## Table of work function, density of states near the Fermi level and surface energy for films with (100) faces that contain nitrogen

This table lists the work function, density of states near the Fermi level and surface energy of 11 films with (100) faces that contain nitrogen, calculated with PBE in SIESTA 5.4.2.

| crystal | crystal structure | film | work function (eV) | DOS within 0.2 eV of the Fermi level (states/eV per atom) | surface energy (J/m²) |
|---|---|---|---|---|---|
| ZrTiN2(100) | C2/m | 20.0 Å | 2.328 | 0.392 | 1.37 |
| Ti2N(100) | rutile | 9.9 Å | 2.486 | 1.063 | 2.94 |
| HfTi5N6(100) | C2/m | 19.4 Å | 2.718 | 0.440 | 1.66 |
| ZrTi5N6(100) | C2/m | 6.5 Å | 2.950 | 0.377 | 1.55 |
| Nb4CN2(100) | I4/mmm | 11.1 Å | 3.145 | 0.502 | 1.66 |
| ZrHf3N4(100) | Imm2 | 4.7 Å | 3.203 | 0.648 | 2.62 |
| Ti2Mo2CN(100) | Imm2 | 8.4 Å | 3.377 | 0.756 | 2.08 |
| Nb2CN(100) | Imm2 | 4.5 Å | 3.543 | 0.761 | 2.83 |
| TaNbN2(100) | Imm2 | 7.4 Å | 3.811 | 0.509 | 3.13 |
| ZrHfNbN3(100) | P2_1/m | 11.2 Å | 3.824 | 0.482 | 2.52 |
| VWN2(100) | Imm2 | 8.5 Å | 4.171 | 0.438 | 2.68 |

At 1.063 states/eV per atom, the density of states near the Fermi level of Ti2N(100) is the highest density of states near the Fermi level here. The lowest density of states near the Fermi level is that of ZrTi5N6(100), at 0.377 states/eV per atom. In most cases, the crystals with a higher density of states near the Fermi level also show a higher surface energy. Nb4CN2(100) doesn't follow this tendency: its density of states near the Fermi level is higher than that of VWN2(100) (0.502 states/eV per atom against 0.438 states/eV per atom), yet its surface energy is lower (1.66 J/m² against 2.68 J/m²).